# Computed lattice parameter a and density for crystals of space group I-42m that contain arsenic

The table lists the lattice parameter a and density of 14 crystals of space group I-42m that contain arsenic, calculated with r2SCAN in GPAW 26.7.0. Unlike the other columns, the mean atomic mass is not calculated but taken from the formula.

```
crystal     a (Å)  density (g/cm³)  mean atomic mass (u)
BeCdPb2As4  6.033              6.6                 104.4
B4Sb3As     5.126              6.0                  60.4
In4AsPN2    5.504              5.9                  74.1
Cu3AsSe4    5.576              5.6                  72.7
In2CdSnAs4  6.116              5.6                  95.1
In2CdGeAs4  6.039              5.5                  89.3
Ga4Sb3As    6.014              5.5                  89.9
Ga2CdSnAs4  5.881              5.5                  83.8
In4SbAs2P   6.162              5.4                  95.2
Ga2CdGeAs4  5.814              5.4                  78.0
Al4Sb3As    6.050              4.1                  68.5
Al4SbAs2P   5.757              3.6                  51.3
Al4As3P     5.632              3.4                  45.5
Al4AsPN2    4.972              3.3                  30.2
```

As a tendency, the lattice parameter a increases with the mean atomic mass. An exception appears when Ga2CdSnAs4 is compared with Al4Sb3As. With a mean atomic mass of 83.8 u against 68.5 u, Ga2CdSnAs4 has the higher mean atomic mass, while its lattice parameter a (5.881 Å) is smaller than that of Al4Sb3As (6.050 Å). The lattice parameter a along B4Sb3As 5.126 Å, Al4Sb3As 6.050 Å, Ga4Sb3As 6.014 Å shows no steady trend down the group.